The table below gives the volume per atom and density of 13 crystals that contain selenium, calculated with LDA in CP2K. Mean atomic masses are included for reference. They are fixed by the composition and do not come from the calculations.

```
crystal       structure  volume per atom (Å³)  mean atomic mass (u)  density (g/cm³)
Cd2SeS           Pmn2_1                  25.9                 83.96            5.383
Ga6Se7           P2_1/m                  20.7                 74.70            5.979
In4Te2SeS          Fmm2                  27.7                103.19            6.179
ZnHg3SeS3            Pm                  23.9                105.29            7.307
VTl3Se4           I-43m                  27.1                122.50            7.502
Hg6Te2Se3S         P3m1                  29.4                143.98            8.124
Ga3In5Te3Se5         Cm                  28.7                 97.56            5.636
Ga2SeS             P3m1                  22.1                 62.62            4.703
Cs2CdSeSO6          R3m                  17.3                 53.20            5.120
Mo2Te3Se         P2_1/m                  23.7                108.95            7.648
VTeSe             P-3m1                  21.7                 85.84            6.554
ZnAl2Se4         spinel                  20.6                 62.18            5.024
Cd2SeS           Pmc2_1                  25.9                 83.96            5.377
```

Of the crystals listed, Hg6Te2Se3S has the largest volume per atom, at 29.4 Å³, and Cs2CdSeSO6 the smallest volume per atom, at 17.3 Å³. Crystals with a higher mean atomic mass tend, on the whole, to have a larger volume per atom as well. One departure from the trend involves Mo2Te3Se and Ga3In5Te3Se5. The mean atomic mass is 108.95 u for Mo2Te3Se and 97.56 u for Ga3In5Te3Se5, whereas the volume per atom is 23.7 Å³ and 28.7 Å³ respectively, so the volume per atom of Mo2Te3Se is smaller despite its higher mean atomic mass. Among the crystals that contain tellurium, 5 in all, the mean volume per atom comes to 26.2 Å³, whereas the other entries give a mean of 22.9 Å³.